For 6 tantalum-doped crystals that contain selenium, the maximum gap near the Fermi level and distance to the site's neighbours were calculated with r2SCAN+rVV10, using the unnamed code, and are summarised in the table.

```
crystal,crystal structure,defect,max. gap near the Fermi level (eV),mean distance to neighbours (Å)
InSe,P6_3/mmc,"Ta-doped, cell of 32 atoms",0.27,2.58
Bi2SeO2,I4/mmm,"Ta-doped, cell of 25 atoms",1.25,1.94
Ag2WSe4,–,"Ta-doped, sheet, cell of 28 atoms",1.21,2.43
W4Te3Se5,Pm,"Ta-doped, cell of 24 atoms",0.87,2.62
TiSnSe2S2,P3m1,"Ta-doped, cell of 24 atoms",0.32,2.54
W2TeSe3,Imm2,"Ta-doped, cell of 24 atoms",0.90,2.57
```

A larger maximum gap near the Fermi level mostly goes with a smaller distance to the site's neighbours. The tendency does not hold for Ta-doped W4Te3Se5 compared with Ta-doped InSe. With maximum gap near the Fermi level values of 0.87 eV and 0.27 eV, their distances to the site's neighbours are 2.62 Å and 2.58 Å, so the distance to the site's neighbours of Ta-doped W4Te3Se5 is larger. If the table is divided, the 3 crystals that contain tungsten give a mean maximum gap near the Fermi level of 0.99 eV, and the others give 0.61 eV. The largest maximum gap near the Fermi level in the table is found for Ta-doped Bi2SeO2 (1.25 eV), the smallest for Ta-doped InSe (0.27 eV).